Results for crystals that contain oxygen: transverse speed of sound and shear modulus

We calculated the transverse speed of sound and shear modulus of 12 crystals that contain oxygen with MACE-MPA-0, using MACE, and collect the results here. Unlike the other columns, the mean atomic mass is taken from the formula rather than calculated.

| crystal | structure | mean atomic mass (u) | transverse speed of sound (km/s) | shear modulus (GPa) |
|---|---|---|---|---|
| MgSc4ZnO8 | F-43m | 28 | 4.3 | 70.24 |
| Mg2ZnCuO4 | P4/mmm | 30 | 3.9 | 78.34 |
| Sr2ZrNbO6 | P4/m | 46 | 3.7 | 75.38 |
| NaLiLa2Sn4O12 | Pm | 49 | 3.4 | 72.50 |
| Ba4Zr2SnPbO12 | I4/mmm | 62 | 3.3 | 73.60 |
| KLaGeO4 | P4/nmm | 45 | 3.2 | 54.09 |
| IrMo3O8 | P2/m | 51 | 3.1 | 68.05 |
| NaTa2O5 | Cmmm | 58 | 2.9 | 63.65 |
| Sc2Sn2O7 | C2/m | 40 | 2.8 | 35.96 |
| HfSi4Ge3O16 | P1 | 32 | 2.6 | 19.86 |
| Zr6NbGeO16 | C2 | 40 | 2.4 | 33.53 |
| TiGe2SnO6 | R3m | 41 | 2.1 | 23.25 |

Of all the crystals listed, Mg2ZnCuO4 has the highest shear modulus (78.34 GPa) and HfSi4Ge3O16 the lowest (19.86 GPa). As a rule, the transverse speed of sound is higher where the shear modulus is higher, with some exceptions. One exception is Sr2ZrNbO6, with a shear modulus of 75.38 GPa and a transverse speed of sound of 3.7 km/s, compared with MgSc4ZnO8, with a shear modulus of 70.24 GPa and a transverse speed of sound of 4.3 km/s. Its shear modulus is higher, but its transverse speed of sound is lower. The mean shear modulus is 32.68 GPa for the 4 crystals that contain germanium and 67.22 GPa for all others.